Table of substitution energy, distance to the site's neighbours and change in volume per atom for titanium-doped crystals that contain carbon

The data set covers 10 titanium-doped crystals that contain carbon. For each of them the substitution energy, distance to the site's neighbours and change in volume per atom were calculated in UPET with PET-OMAD-S, and the results are listed in the table.

```
crystal,crystal structure,defect,substitution energy (eV),mean distance to neighbours (Å),change in volume (%)
YB2C2,P4/mbm,"Ti-doped, cell of 40 atoms",2.2,2.6194,-2.1
HfTaNbC3,P3m1,"Ti-doped, cell of 24 atoms",0.3,2.2228,-1.5
ZrNb3C4,R-3m,"Ti-doped, cell of 32 atoms",0.2,2.2269,-1.3
HfNbC2,P4/mmm,"Ti-doped, cell of 32 atoms",0.2,2.2100,-1.2
Hf8C5,R-3m,"Ti-doped, cell of 26 atoms",0.1,2.1603,-0.9
ZrTaC2,P4/mmm,"Ti-doped, −1.6% biaxial strain in the (001) plane, cell of 32 atoms",-0.3,2.2573,-0.1
TaNb3C3,R3m,"Ti-doped, +1.5% biaxial strain in the (0001) plane, cell of 28 atoms",-0.4,2.1187,-0.2
HfTaNb2C4,P4/mmm,"Ti-doped, cell of 32 atoms",-0.6,2.2281,-0.5
TaNbCN,P3m1,"Ti-doped, cell of 36 atoms",-0.7,2.1947,-0.5
Ta5NbC6,P2/m,"Ti-doped, cell of 24 atoms",-0.9,2.1984,-0.7
```

As a rule, though not without exceptions, the crystals whose change in volume per atom is larger are those whose substitution energy is lower. One departure from this trend is Ti-doped ZrTaC2: its change in volume per atom of −0.1 % is larger than that of Ti-doped Ta5NbC6 (−0.7 %), yet its substitution energy, −0.3 eV, is higher than the −0.9 eV of Ti-doped Ta5NbC6. The mean substitution energy is −0.4 eV among the 6 crystals that contain tantalum and 0.7 eV among the rest.

Only neutral defects are included, and their energies are stated for atoms exchanged with the pure elements.